Band gaps of crystals of space group P4/mmm that contain oxygen

The table lists the band gaps of 8 crystals of space group P4/mmm that contain oxygen, calculated with v2-sregTM in VASP 6.6.1. The structures had been relaxed beforehand with r2SCAN. No calculation is needed for the mean atomic mass, which the formula fixes.

\begin{tabular}{lrr}
\hline
crystal & band gap (eV) & mean atomic mass (u) \\
\hline
BaCaNb2O6 & 0.0 & 45.92 \\
Sr2TaFeO6 & 0.0 & 50.80 \\
BaTa2PbO6 & 0.0 & 80.24 \\
BaCaSn2O6 & 1.7 & 51.08 \\
Ba2HfTiO6 & 2.0 & 59.70 \\
BaCaTi2O6 & 2.0 & 36.91 \\
BaCaZr2O6 & 3.4 & 45.59 \\
BaCaHf2O6 & 3.8 & 63.04 \\
\hline
\end{tabular}

Within this set, band gap and mean atomic mass appear unrelated.

Not all of these crystals are necessarily possible to make, since some exist only on paper, and calculations of this kind cannot decide this.